**Formation energy and degree of spin polarisation near the Fermi level of crystals that contain nickel**

This table holds calculated formation energy and degree of spin polarisation near the Fermi level for 13 crystals that contain nickel. The method is PBE, the program Quantum ESPRESSO.

| crystal | structure | formation energy (eV/atom) | degree of spin polarisation (%) |
|---|---|---|---|
| Ni4Pd | Immm | 0.03 | 80.30 |
| NiRh2Sn | Heusler | -0.23 | 74.36 |
| Ni2Pt | C2/m | -0.04 | 74.22 |
| FeNi6 | C2/m | -0.03 | 73.92 |
| AlCo2Ni | P-6m2 | -0.05 | 64.50 |
| NiPt | P4/nmm | -0.03 | 56.05 |
| MnAlNiSi | F-43m | -0.37 | 36.60 |
| FeNiPtW | P4mm | -0.09 | 36.55 |
| MnZnNiSn | P4mm | 0.04 | 29.49 |
| TiGaCoNi | P4mm | -0.40 | 12.05 |
| NiRu | Cmmm | 0.36 | 11.77 |
| Ti4NiCu5 | P4/mmm | -0.06 | 11.61 |
| Ni2Rh3 | C2/m | 0.04 | 9.73 |

The formation energy is highest for NiRu and lowest for TiGaCoNi, at 0.36 eV/atom and -0.40 eV/atom. Across this table, degree of spin polarisation near the Fermi level and formation energy are not clearly related.